We calculated the volume per atom, band gap and estimated Vickers hardness of 12 crystals of space group Imm2 with PBEsol, using Quantum ESPRESSO 7.5. The results are given in the table.

```
crystal    volume per atom (Å³)  band gap (eV)  estimated Vickers hardness (GPa)
In3Sb2P                  31.155          0.000                                 4
In3SbAsP                 29.184          0.000                                 4
Al3SbAsP                 23.915          1.011                                 6
Al2GaSbP2                22.875          0.697                                 6
AlGaInP3                 21.826          1.410                                 6
Al2GaP3                  20.326          1.458                                 7
In2BP3                   19.834          0.177                                 7
Ga2BP3                   16.852          0.664                                11
AlB2P3                   14.135          0.271                                14
GaB2P3                   13.966          0.351                                16
B3P2N                     9.513          0.567                                29
GaB2N3                    7.408          2.769                                34
```

The 6 crystals that contain boron have a mean estimated Vickers hardness of 18 GPa. The others have a mean of 6 GPa. Where the volume per atom is larger, the estimated Vickers hardness is usually lower.

Measured band gaps are usually larger than those calculated with PBEsol.